Minimum direct gap and lattice parameter c across crystals of space group P6_3/mcm that contain oxygen

Calculations with r2SCAN in VASP 6.6.1 supplied the minimum direct gap and lattice parameter c for the 6 crystals of space group P6_3/mcm that contain oxygen listed here.

| crystal | minimum direct gap (eV) | c (Å) |
|---|---|---|
| Cs2CO3 | 3.901 | 7.63 |
| Rb2CO3 | 4.504 | 7.20 |
| Tl2CO3 | 1.400 | 7.10 |
| K2CO3 | 4.995 | 6.83 |
| Na2CO3 | 5.422 | 5.93 |
| Li2CO3 | 4.831 | 5.28 |

Broadly speaking, lattice parameter c and minimum direct gap move in opposite directions in this table. One departure from the rule concerns Cs2CO3 and Tl2CO3. Although Cs2CO3 has the larger lattice parameter c (7.63 Å, compared with 7.10 Å), its minimum direct gap of 3.901 eV is larger than the 1.400 eV of Tl2CO3. Of all the entries, Cs2CO3 shows the largest lattice parameter c and Li2CO3 the smallest: 7.63 Å against 5.28 Å.